## Table of density and volume per atom for crystals that contain oxygen

The table below lists the density and volume per atom of 12 crystals that contain oxygen, which we calculate with SevenNet-l3i5 in SevenNet 0.13.0. Unlike the other values, the mean atomic mass follows directly from the formula.

```
crystal,structure,density (g/cm³),volume per atom (Å³),mean atomic mass (u)
Mg3ZnO4,P4/mmm,4.29,9.79,25.29
LaAl2FeO6,P4/mmm,5.53,10.34,34.47
Lu3Al4InO12,R3,7.51,10.39,46.98
HfTi2VO8,Cmmm,5.66,11.08,37.76
Zr3TiO8,P-43m,5.51,11.30,37.46
NbVO4,Cmmm,4.95,11.62,34.64
LuGa2InO6,R3,7.20,12.11,52.52
WO3,P4/ncc,6.70,14.36,57.96
LaAs3O9,C222_1,3.99,16.25,39.05
ZrPb4O6,R-3c,8.98,17.09,92.37
TaNb2SbO10,P4mm,3.99,19.30,46.32
Rb6AlInO6,Cm,4.07,21.87,53.61
```

At the top of the range for volume per atom stands Rb6AlInO6 with 21.87 Å³. At the bottom stands Mg3ZnO4 with 9.79 Å³. Crystals with a higher mean atomic mass mostly have a larger volume per atom as well. One departure is seen for Lu3Al4InO12, whose mean atomic mass of 46.98 u is higher than the 34.64 u of NbVO4, while its volume per atom of 10.39 Å³ is smaller than the 11.62 Å³ of NbVO4.